**Band gaps for crystals of space group P6_3/m**

Calculated values of band gaps for 8 crystals of space group P6_3/m follow. Method: LAK. Program: VASP. The structures used here were first relaxed with PBE. Mean atomic mass is taken from the formula, not from the calculations.

| crystal | band gap (eV) | mean atomic mass (u) |
|---|---|---|
| Si3N4 | 5.34 | 20.04 |
| LaH3O3 | 4.10 | 27.13 |
| PrH3O3 | 1.37 | 27.42 |
| CeH3O3 | 0.32 | 27.31 |
| Sn3Sb4 | 0.00 | 120.45 |
| Sn3P4 | 0.00 | 68.58 |
| Sn3As4 | 0.00 | 93.69 |
| InMo3Se3 | 0.00 | 91.37 |

In most cases, the band gap is smaller where the mean atomic mass is higher. Compare PrH3O3 and CeH3O3: mean atomic mass 27.42 u against 27.31 u, band gap 1.37 eV against 0.32 eV. Despite the higher mean atomic mass, PrH3O3 has the larger band gap.

Mean band gap: 0.00 eV for the 3 crystals that contain tin, 2.23 eV for the rest. Similar mean atomic mass, different band gap: LaH3O3 with 27.13 u and 4.10 eV, PrH3O3 with 27.42 u and 1.37 eV.